Listed below are the mean nearest-neighbour distance, work function, maximum atomic spin moment and surface energy of 8 films with (001) faces that contain nickel. All values were obtained from calculations with PBE in the unnamed plane-wave code.

\begin{tabular}{lrrrrrr}
\hline
crystal & crystal structure & film & mean nearest-neighbour distance (Å) & work function (eV) & max. spin moment of an atom (μB) & surface energy (J/m²) \\
\hline
Ni3Pt(001) & C2/m & 8.5 Å & 2.527 & 5.23 & 0.8 & 1.77 \\
Ni(001) & fcc & 15.8 Å & 2.467 & 4.92 & 0.8 & 2.26 \\
Ni3Pt2(001) & C2/m & 8.4 Å & 2.519 & 4.81 & 0.8 & 2.09 \\
Cr2NiTe4(001) & C2/m & 11.9 Å & 2.617 & 4.62 & 3.1 & 0.84 \\
Fe3Ni2(001) & C2/m & 11.0 Å & 2.453 & 4.61 & 2.7 & 2.30 \\
Fe3Ni4(001) & C2/m & 11.6 Å & 2.448 & 4.58 & 2.7 & 2.11 \\
FeNi2(001) & I4/mmm & 21.2 Å & 2.489 & 4.53 & 2.7 & 2.11 \\
FeNi(001) & Cccm & 3.7 Å & 2.363 & 4.15 & 2.9 & 2.25 \\
\hline
\end{tabular}

The lowest surface energy is obtained for Cr2NiTe4(001), with 0.84 J/m², and the highest for Fe3Ni2(001), with 2.30 J/m². A larger mean nearest-neighbour distance tends to go with a lower surface energy in this table. Ni(001) and Fe3Ni4(001) run against this tendency. Although Ni(001) has the larger mean nearest-neighbour distance (2.467 Å, compared with 2.448 Å for Fe3Ni4(001)), its surface energy of 2.26 J/m² is higher than the 2.11 J/m² of Fe3Ni4(001). The mean surface energy is 2.19 J/m² among the 4 crystals that contain iron and 1.74 J/m² among those that do not.